Table of densities of states at the Fermi level for crystals that contain silicon

Calculations with PBE in GPAW provided the densities of states at the Fermi level of the 16 crystals that contain silicon listed here. Structural relaxation was done separately, with PBEsol, before these calculations. The mean atomic mass is not a calculated result but follows directly from the formula.

| crystal | DOS at the Fermi level (states/eV per atom) | mean atomic mass (u) |
|---|---|---|
| Ti3Co3SiGe2 (P-6) | 0.817 | 54.9 |
| NiSi (Pnma) | 0.235 | 43.4 |
| Nb3Co3SiGe2 (P-62m) | 0.630 | 69.9 |
| CoSi (P6_3/mmc) | 0.836 | 43.5 |
| TaSi2 (P6/mmm) | 0.400 | 79.0 |
| Hf3Co3SiGe2 (P-62m) | 0.712 | 98.4 |
| VSiC2 (P6_3mc) | 0.537 | 25.8 |
| TaWSi3Ge (P4mm) | 0.221 | 86.9 |
| NiSi (P2_13) | 0.314 | 43.4 |
| NbSiC2 (P6_3mc) | 0.414 | 36.3 |
| TiNbSi3Ge (C2) | 0.257 | 49.6 |
| Ti3NiSi4 (Pm) | 0.481 | 39.3 |
| CoNiSi2Ge2 (R-3m) | 0.208 | 53.2 |
| Co3W3SiGe2 (P-6) | 0.963 | 100.2 |
| SiGeC (P3m1) | 0.193 | 37.6 |
| CoPtSi2Ge2 (R-3m) | 0.234 | 75.9 |

The density of states at the Fermi level does not follow the mean atomic mass in any clear way here. NiSi (Pnma) and CoSi have almost the same mean atomic mass (43.4 u and 43.5 u) but clearly different density of states at the Fermi level (0.235 states/eV per atom and 0.836 states/eV per atom).